Computed Fermi velocity and density: crystals of three elements

Each row of the table below is one of 7 crystals of three elements. The columns give the Fermi velocity and density, which we calculated with PBE+D3 in VASP 6.6.1.

| crystal | mean Fermi velocity (×10⁵ m/s) | density (g/cm³) |
|---|---|---|
| Zn2AgAu (Heusler) | 14.186 | 11.49 |
| Zn2CuAu (Heusler) | 13.718 | 11.38 |
| CaHgBi (half-Heusler) | 4.776 | 8.02 |
| CaTlBi (half-Heusler) | 6.025 | 7.28 |
| Cu2TeS (P4mm) | 4.443 | 6.39 |
| AgInTe2 (R3m) | 3.509 | 5.88 |
| GaCuO2 (P3m1) | 1.337 | 5.58 |

The Fermi velocity was highest for Zn2AgAu at 14.186 ×10⁵ m/s and lowest for GaCuO2 at 1.337 ×10⁵ m/s. As a rule, a higher Fermi velocity went along with a higher density in this table. The rule was a tendency, and it had exceptions. The trend breaks for CaTlBi and CaHgBi. Although the Fermi velocity of CaTlBi is higher (6.025 ×10⁵ m/s, compared with 4.776 ×10⁵ m/s for CaHgBi), the density of CaTlBi is lower (7.28 g/cm³, compared with 8.02 g/cm³).